Results for films with (110) faces that contain platinum: surface energy and density of states near the Fermi level

The surface energy and density of states near the Fermi level of 8 films with (110) faces that contain platinum were computed with the unnamed plane-wave code, using PBEsol, and are shown in the following table.

```
crystal        crystal structure    film  surface energy (J/m²)  DOS within 0.2 eV of the Fermi level (states/eV per atom)
GaPt(110)                  P2_13   3.5 Å                    1.4                                                       0.52
PtIrSiGe(110)             Pmc2_1   9.3 Å                    1.6                                                       0.45
CoCuPt2(110)                Pmmm   8.6 Å                    1.9                                                       1.03
PdPt2(110)                I4/mmm   7.8 Å                    2.1                                                       1.80
ZnCuAgPt(110)               Pmm2   6.7 Å                    1.3                                                       0.44
FeCo2Pt(110)                Pmmm   4.2 Å                    2.1                                                       0.99
CoNiPtRu(110)               P4mm   5.6 Å                    2.8                                                       1.47
Pt(110)                      fcc  20.8 Å                    2.3                                                       1.78
```

The highest surface energy in the table belongs to CoNiPtRu(110), at 2.8 J/m². The lowest belongs to ZnCuAgPt(110), at 1.3 J/m². In most cases, the crystals with a higher density of states near the Fermi level are also those with a higher surface energy. The tendency does not hold for PdPt2(110) and CoNiPtRu(110). With 1.80 states/eV per atom against 1.47 states/eV per atom, PdPt2(110) has the higher density of states near the Fermi level, but with 2.1 J/m² against 2.8 J/m², its surface energy is lower. If we separate the 3 crystals that contain cobalt from the rest, their mean surface energy is 2.3 J/m², against 1.7 J/m² for the rest.